This entry covers 13 crystals of three elements. Their minimum direct gaps were calculated with PBE+D3, using GPAW. The crystal structures had been relaxed with PBEsol before these calculations. The mean atomic mass needs no calculation. The formula fixes it.

| crystal | structure | minimum direct gap (eV) | mean atomic mass (u) |
|---|---|---|---|
| GaInN2 | P3m1 | 0.362 | 53 |
| GaAlSb2 | P3m1 | 0.497 | 85 |
| CaMg2Bi2 | P-3m1 | 0.549 | 101 |
| Zn2TeSe | R3m | 0.662 | 84 |
| CdSnO3 | R32 | 0.698 | 56 |
| CdSnO3 | Pnma | 0.947 | 56 |
| Ag3PS4 | Pmn2_1 | 1.072 | 60 |
| MgSiAs2 | I-42d | 1.161 | 51 |
| CdSnO3 | R-3 | 1.267 | 56 |
| AlGa2P3 | I-4m2 | 1.806 | 43 |
| Al2AsP | R3m | 2.252 | 40 |
| Li3PS4 | Pmn2_1 | 2.791 | 23 |
| Na5Br2Cl3 | C2/m | 4.628 | 38 |

Sorting by minimum direct gap roughly sorts by mean atomic mass in the opposite direction. The match is not exact. Ag3PS4 and GaInN2 do not fit the tendency. The minimum direct gap is 1.072 eV for Ag3PS4 and 0.362 eV for GaInN2. The mean atomic mass is 60 u for Ag3PS4 and 53 u for GaInN2, so the mean atomic mass of Ag3PS4 is higher.